# Table of ionisation energy, electron affinity and band gap for single layers

This table gathers calculated ionisation energy, electron affinity and band gap for 9 single layers. The calculations were done in CP2K 2026.2 with PBE+D3. We took the crystal structures as relaxed beforehand with PBE+D3(BJ).

```
crystal   ionisation energy (eV)  electron affinity (eV)  band gap (eV)
ZnCdBr4                    7.231                   3.856            3.4
CdBiClO2                   6.861                   3.696            3.2
PbI2                       6.404                   3.823            2.6
As2S3                      5.535                   3.484            2.1
GeP                        5.867                   4.187            1.7
BiIO                       6.266                   4.610            1.7
Bi2Te3                     5.248                   4.190            1.1
CuCl2                      6.998                   5.960            1.0
GeSn2Se6                   5.795                   5.430            0.4
```

Crystals with a larger band gap mostly have a smaller electron affinity. The tendency does not hold everywhere. Compare ZnCdBr4 and As2S3: the band gap is 3.4 eV for ZnCdBr4 and 2.1 eV for As2S3, while the electron affinity is 3.856 eV for ZnCdBr4 and 3.484 eV for As2S3, so the electron affinity of ZnCdBr4 is larger. CuCl2 has the largest electron affinity here, 5.960 eV, while As2S3 has the smallest electron affinity, 3.484 eV.